For 17 point defects in crystals that contain niobium, the density of states near the Fermi level and change in volume per atom were calculated with HISS using the unnamed code and are given below.

```json
[
  {"crystal": "Nb", "crystal structure": "bcc", "defect": "Al-doped, cell of 32 atoms", "DOS within 0.4 eV of the Fermi level (states/eV per atom)": 1.0, "change in volume (%)": -0.5},
  {"crystal": "Nb3In", "crystal structure": "Pm-3n", "defect": "Ge-doped, cell of 32 atoms", "DOS within 0.4 eV of the Fermi level (states/eV per atom)": 1.0, "change in volume (%)": -1.0},
  {"crystal": "Nb3Sn", "crystal structure": "Pm-3n", "defect": "Ge-doped, cell of 32 atoms", "DOS within 0.4 eV of the Fermi level (states/eV per atom)": 0.9, "change in volume (%)": -1.0},
  {"crystal": "NbRu3", "crystal structure": "Cu3Au type", "defect": "V-doped, cell of 32 atoms", "DOS within 0.4 eV of the Fermi level (states/eV per atom)": 0.8, "change in volume (%)": -0.9},
  {"crystal": "NbCr2", "crystal structure": "cubic Laves", "defect": "V-doped, cell of 24 atoms", "DOS within 0.4 eV of the Fermi level (states/eV per atom)": 0.5, "change in volume (%)": 0.6},
  {"crystal": "NbS", "crystal structure": "NiAs type", "defect": "W-doped, cell of 48 atoms", "DOS within 0.4 eV of the Fermi level (states/eV per atom)": 0.5, "change in volume (%)": -0.3},
  {"crystal": "Nb5Si3", "crystal structure": "P6_3/mcm", "defect": "Sb-doped, cell of 32 atoms", "DOS within 0.4 eV of the Fermi level (states/eV per atom)": 0.4, "change in volume (%)": 1.6},
  {"crystal": "HfNb3Mo2N6", "crystal structure": "P3m1", "defect": "16.7% O", "DOS within 0.4 eV of the Fermi level (states/eV per atom)": 0.3, "change in volume (%)": 4.0},
  {"crystal": "Nb2GaC", "crystal structure": "P6_3/mmc", "defect": "Hf-doped, cell of 32 atoms", "DOS within 0.4 eV of the Fermi level (states/eV per atom)": 0.3, "change in volume (%)": 0.7},
  {"crystal": "NbO", "crystal structure": "Pm-3m", "defect": "8.33% W", "DOS within 0.4 eV of the Fermi level (states/eV per atom)": 0.2, "change in volume (%)": -0.6},
  {"crystal": "Nb2Si3C5", "crystal structure": "P3m1", "defect": "8.33% Sb", "DOS within 0.4 eV of the Fermi level (states/eV per atom)": 0.2, "change in volume (%)": 1.9},
  {"crystal": "Nb2Al3Cu", "crystal structure": "P6_3/mmc", "defect": "8.33% Pd", "DOS within 0.4 eV of the Fermi level (states/eV per atom)": 0.2, "change in volume (%)": 0.3},
  {"crystal": "NbAl3", "crystal structure": "I4/mmm", "defect": "3.7% In", "DOS within 0.4 eV of the Fermi level (states/eV per atom)": 0.1, "change in volume (%)": 1.1},
  {"crystal": "Nb4O5", "crystal structure": "P4_2/nmc", "defect": "W-doped, cell of 36 atoms", "DOS within 0.4 eV of the Fermi level (states/eV per atom)": 0.1, "change in volume (%)": -0.4},
  {"crystal": "Ba2Nb5O9", "crystal structure": "P4/mmm", "defect": "Ta-doped, cell of 32 atoms", "DOS within 0.4 eV of the Fermi level (states/eV per atom)": 0.1, "change in volume (%)": 0.0},
  {"crystal": "NbN", "crystal structure": "WC type", "defect": "Co-doped, cell of 36 atoms", "DOS within 0.4 eV of the Fermi level (states/eV per atom)": 0.0, "change in volume (%)": -0.8},
  {"crystal": "NbAlRu2", "crystal structure": "Heusler", "defect": "Fe-doped, cell of 32 atoms", "DOS within 0.4 eV of the Fermi level (states/eV per atom)": 0.0, "change in volume (%)": -0.6}
]
```

The density of states near the Fermi level and the change in volume per atom vary largely independently of each other in the table.